Listed are 13 crystals that contain oxygen and their band gaps. The calculations used r2SCAN and were carried out in GPAW 26.7.0. The crystal structures were relaxed beforehand with PBEsol. No calculation lies behind the mean atomic mass. It follows directly from the formula.

| crystal | structure | mean atomic mass (u) | band gap (eV) |
|---|---|---|---|
| SiO2 | P6_222 | 20.03 | 6.278 |
| SiO2 | P2_13 | 20.03 | 6.352 |
| SiO2 | P4_12_12 | 20.03 | 6.274 |
| Ca6TiO8 | Fm-3m | 27.76 | 4.012 |
| HfSi2GeO8 | Cmm2 | 36.27 | 3.355 |
| Zn3O4 | Fd-3m | 37.16 | 0.000 |
| HfSiO4 | F-43m | 45.10 | 5.388 |
| ZrSO | P-4m2 | 46.43 | 1.623 |
| BaTiSO2 | Pmm2 | 49.85 | 1.785 |
| ZrHf2GeO8 | C2/m | 54.07 | 2.443 |
| TaSbO5 | Pmc2_1 | 54.67 | 0.824 |
| ZrHfO4 | P2_1/m | 55.62 | 5.131 |
| WO2 | P4_2/mnm | 71.95 | 0.000 |

- The mean band gap is 5.529 eV for the 5 crystals that contain silicon and 1.977 eV for all others.
- In most pairs of crystals, the one with the larger band gap has the lower mean atomic mass.
- ZrHfO4 and Zn3O4 go against this. Although ZrHfO4 has the larger band gap of the two (5.131 eV and 0.000 eV), its mean atomic mass of 55.62 u is higher than the 37.16 u of Zn3O4.